Table of mean nearest-neighbour distance and surface energy for films that contain tellurium

Calculated mean nearest-neighbour distance and surface energy are given here for 20 films that contain tellurium. The method is MACE-MPA-0, and the program is MACE.

```
crystal	crystal structure	film	mean nearest-neighbour distance (Å)	surface energy (J/m²)
Zn2Hg3Te3Se2(11-20)	R3m	6.7 Å	2.63	0.107
Pb3TeSe2(100)	Immm	8.9 Å	2.92	0.210
SnPb4TeSe4(010)	R3m	6.5 Å	2.84	0.357
MgCd2Te2Se(11-20)	P3m1	8.9 Å	2.71	0.191
ScAlTeC(11-20)	R3m	7.6 Å	2.13	0.468
KNaTe(001)	Pnma	18.5 Å	3.22	0.292
Cr3Te(110)	Fm-3m	8.3 Å	2.53	0.636
CuTe2Br(010)	P2_1/c	7.2 Å	2.50	0.183
ZrGeTe(100)	P4/nmm	5.8 Å	2.84	1.105
Hg2TeS(11-20)	R3m	8.8 Å	2.61	0.057
ZnCdTe2(11-20)	R3m	9.0 Å	2.70	0.152
Cd4TeS3(11-20)	R-3m	9.7 Å	2.69	0.378
FeTeS(010)	P2_1/c	11.8 Å	2.29	0.228
Zn3TeSeS(100)	Imm2	8.1 Å	2.42	0.234
MgCd3HgTe5(100)	Imm2	9.4 Å	2.81	0.173
GeTe(100)	Pnma	12.0 Å	2.79	0.096
CdTe(10-10)	wurtzite	8.1 Å	2.81	0.149
PtTe2(11-20)	CdI2 type	10.1 Å	2.63	0.662
MgTe(10-10)	wurtzite	11.9 Å	2.76	0.285
YbTe(001)	rock salt	15.6 Å	3.11	0.419
```

No clear link between the surface energy and the mean nearest-neighbour distance appears in these data. At 1.105 J/m², ZrGeTe(100) has the highest surface energy in the table. At the other end stands Hg2TeS(11-20), with 0.057 J/m². In the table, 3 crystals contain mercury. Their mean surface energy is 0.112 J/m², against 0.356 J/m² for the rest.